**Calculated maximum shift of a host atom and maximum gap near the Fermi level of point defects in crystals that contain scandium**

The table below lists the maximum shift of a host atom and maximum gap near the Fermi level of 9 point defects in crystals that contain scandium, which I calculated with PBEsol in VASP.

```
crystal    crystal structure                                                                    defect  max. shift of a host atom (Å)  max. gap near the Fermi level (eV)
ScAlO3                   R3c                                               O vacancy, cell of 39 atoms                           0.04                               2.547
ScAl3N4                Pm-3m                                          H interstitial, cell of 33 atoms                           0.20                               1.957
ScZnInO4                 R3m  O interstitial, +3% biaxial strain in the (0001) plane, cell of 29 atoms                           0.81                               1.419
ScAl2GaN4                 Pm                 N vacancy (next to 1 Al, 1 Ga and 2 Sc), cell of 31 atoms                           0.19                               1.336
Sc3In2N5                C2/m                                          O interstitial, cell of 31 atoms                           0.50                               1.135
YSc4In2N7                 Cm                          Y-on-Sc antisite (site 4 of 4), cell of 28 atoms                           0.08                               0.784
YSc2InN4               I-4m2                                        Sc-on-Y antisite, cell of 32 atoms                           0.08                               0.667
ScAuSn          half-Heusler                                       Sn-on-Sc antisite, cell of 24 atoms                           0.04                               0.252
ScGaInN3                P3m1                                          N interstitial, cell of 25 atoms                           0.58                               0.247
```

I can make out no clear relation between maximum shift of a host atom and maximum gap near the Fermi level in this table. Of the crystals in the table, 5 contain indium. Their mean maximum shift of a host atom is 0.41 Å, against 0.12 Å for the remaining ones.